Calculated Debye temperature and elastic constant C44 for crystals that contain tungsten

Below are 10 crystals that contain tungsten. For each, the table gives Debye temperature and elastic constant C44, calculated with PBEsol in the unnamed plane-wave code.

\begin{tabular}{lrrr}
\hline
crystal & structure & elastic Debye temperature (K) & C44 (GPa) \\
\hline
Hf2TaWN2 & P4mm & 290.1 & 53.96 \\
ZrAl2W3C2 & P3m1 & 460.7 & 149.52 \\
TiAlWC & P-6m2 & 538.9 & 138.35 \\
V3Ga2WC2 & P3m1 & 557.0 & 156.42 \\
Ta3Al2W3 & R32 & 345.2 & 122.15 \\
Ti3Al2W3 & R32 & 352.1 & 79.07 \\
VW2N3 & P-6m2 & 632.4 & 173.44 \\
ZrW3C4 & R-3m & 563.4 & 250.83 \\
TiTaWC3 & I4mm & 645.4 & 173.84 \\
Re2W3 & R-3m & 376.3 & 150.87 \\
\hline
\end{tabular}

- Of all the crystals here, ZrW3C4 has the highest elastic constant C44. Its value is 250.83 GPa. The lowest elastic constant C44 is that of Hf2TaWN2, 53.96 GPa.
- There is a tendency here. Crystals with a higher elastic constant C44 mostly show a higher Debye temperature too.
- Re2W3 goes against this. Its elastic constant C44 is higher than that of TiAlWC, 150.87 GPa against 138.35 GPa. Yet its Debye temperature is lower: 376.3 K against 538.9 K.